## Reading a table of crystals of two elements: net spin moment per atom and density of states near the Fermi level

Consider the following 13 crystals of two elements. Their net spin moment per atom and density of states near the Fermi level were calculated using VASP at the PBEsol+SOC level, and the results are given in the table. All geometries were taken from earlier relaxations with PBEsol.

<table>
<tr><th>crystal</th><th>net moment per atom (μB)</th><th>DOS within 0.2 eV of the Fermi level (states/eV per atom)</th></tr>
<tr><td>Fe3As (Pm-3n)</td><td>1.68</td><td>0.7</td></tr>
<tr><td>Fe2Si (P-3m1)</td><td>0.67</td><td>0.6</td></tr>
<tr><td>FeMo (CsCl type)</td><td>0.91</td><td>1.0</td></tr>
<tr><td>Co4Ni (C2/m)</td><td>1.40</td><td>1.1</td></tr>
<tr><td>MnRu (CsCl type)</td><td>1.52</td><td>0.6</td></tr>
<tr><td>MnCo (CsCl type)</td><td>1.99</td><td>0.9</td></tr>
<tr><td>CoPt (P4/mmm)</td><td>1.08</td><td>1.2</td></tr>
<tr><td>VCo2 (Immm)</td><td>0.41</td><td>1.4</td></tr>
<tr><td>TiAg3 (P6_3/mmc)</td><td>0.23</td><td>1.1</td></tr>
<tr><td>MnGa4 (Im-3m)</td><td>0.11</td><td>0.4</td></tr>
<tr><td>CrB2 (P6/mmm)</td><td>0.22</td><td>0.9</td></tr>
<tr><td>HfFe2 (cubic Laves)</td><td>1.00</td><td>0.9</td></tr>
<tr><td>VAu2 (Immm)</td><td>0.55</td><td>1.1</td></tr>
</table>

No clear tendency links the densities of states near the Fermi level to the net spin moments per atom of these crystals. The density of states near the Fermi level is highest for VCo2 (1.4 states/eV per atom) and lowest for MnGa4 (0.4 states/eV per atom).